### A table of crystals of space group Cm that contain selenium with their band gap and formation energy

We list below the band gap and formation energy of 9 crystals of space group Cm that contain selenium. None of these numbers is measured: all come from PBE calculations run in GPAW.

```json
[
  {"crystal": "Mg3Cd3Te5Se", "band gap (eV)": 1.3, "formation energy (eV/atom)": -0.6997},
  {"crystal": "Hg2Pb2Te3Se", "band gap (eV)": 0.6, "formation energy (eV/atom)": -0.2776},
  {"crystal": "Sb2Te2Se", "band gap (eV)": 0.2, "formation energy (eV/atom)": -0.1639},
  {"crystal": "In3SbTe5Se", "band gap (eV)": 0.0, "formation energy (eV/atom)": -0.2481},
  {"crystal": "Sn3TeSeS", "band gap (eV)": 0.0, "formation energy (eV/atom)": -0.3433},
  {"crystal": "Cd5Hg5Se8S2", "band gap (eV)": 0.0, "formation energy (eV/atom)": -0.4268},
  {"crystal": "In4Se2SCl", "band gap (eV)": 0.0, "formation energy (eV/atom)": -0.4134},
  {"crystal": "In4Se2SBr", "band gap (eV)": 0.0, "formation energy (eV/atom)": -0.3858},
  {"crystal": "In4Se2SI", "band gap (eV)": 0.0, "formation energy (eV/atom)": -0.3416}
]
```

Knowing the formation energy of a crystal in this table tells us little about its band gap. The formation energy ranges from -0.6997 eV/atom for Mg3Cd3Te5Se up to -0.1639 eV/atom for Sb2Te2Se.